The following table contains degree of spin polarisation near the Fermi level and bulk modulus for 17 crystals that contain chromium. The values were calculated with the unnamed code at the PBEsol level.

```json
[
  {"crystal": "Li3CrS4", "structure": "P-43m", "degree of spin polarisation (%)": 100.0, "bulk modulus (GPa)": 12.42},
  {"crystal": "Cr2Te3", "structure": "R-3", "degree of spin polarisation (%)": 70.7, "bulk modulus (GPa)": 49.68},
  {"crystal": "LaCrSbO", "structure": "P4/nmm", "degree of spin polarisation (%)": 30.6, "bulk modulus (GPa)": 78.05},
  {"crystal": "Ca2Cr2O5", "structure": "P4/mmm", "degree of spin polarisation (%)": 85.9, "bulk modulus (GPa)": 136.44},
  {"crystal": "TaCrN2", "structure": "I4mm", "degree of spin polarisation (%)": 35.8, "bulk modulus (GPa)": 153.59},
  {"crystal": "TiCrSiC3", "structure": "P3m1", "degree of spin polarisation (%)": 13.1, "bulk modulus (GPa)": 189.39},
  {"crystal": "CrGaCo2", "structure": "Heusler", "degree of spin polarisation (%)": 94.8, "bulk modulus (GPa)": 228.54},
  {"crystal": "ZrCrN2", "structure": "P-3m1", "degree of spin polarisation (%)": 46.7, "bulk modulus (GPa)": 238.63},
  {"crystal": "ZrCr2N3", "structure": "I4/mmm", "degree of spin polarisation (%)": 39.5, "bulk modulus (GPa)": 242.19},
  {"crystal": "ZrCrCN", "structure": "P4/mmm", "degree of spin polarisation (%)": 43.6, "bulk modulus (GPa)": 243.28},
  {"crystal": "ZrCrN2", "structure": "P4/mmm", "degree of spin polarisation (%)": 16.2, "bulk modulus (GPa)": 245.50},
  {"crystal": "HfCrN2", "structure": "P-6m2", "degree of spin polarisation (%)": 30.3, "bulk modulus (GPa)": 257.28},
  {"crystal": "CrCoRuSi", "structure": "F-43m", "degree of spin polarisation (%)": 99.4, "bulk modulus (GPa)": 261.47},
  {"crystal": "TiCrCN", "structure": "P4/mmm", "degree of spin polarisation (%)": 34.5, "bulk modulus (GPa)": 262.29},
  {"crystal": "NbCrC2", "structure": "P4/mmm", "degree of spin polarisation (%)": 39.8, "bulk modulus (GPa)": 277.04},
  {"crystal": "TaCrC2", "structure": "P4/mmm", "degree of spin polarisation (%)": 46.9, "bulk modulus (GPa)": 284.09},
  {"crystal": "Cr4C3N", "structure": "Pm-3m", "degree of spin polarisation (%)": 42.3, "bulk modulus (GPa)": 286.98}
]
```

Among the crystals listed, Cr4C3N has the highest bulk modulus, at 286.98 GPa, and Li3CrS4 the lowest, at 12.42 GPa. Within this set of crystals, the degree of spin polarisation near the Fermi level shows no evident dependence on the bulk modulus.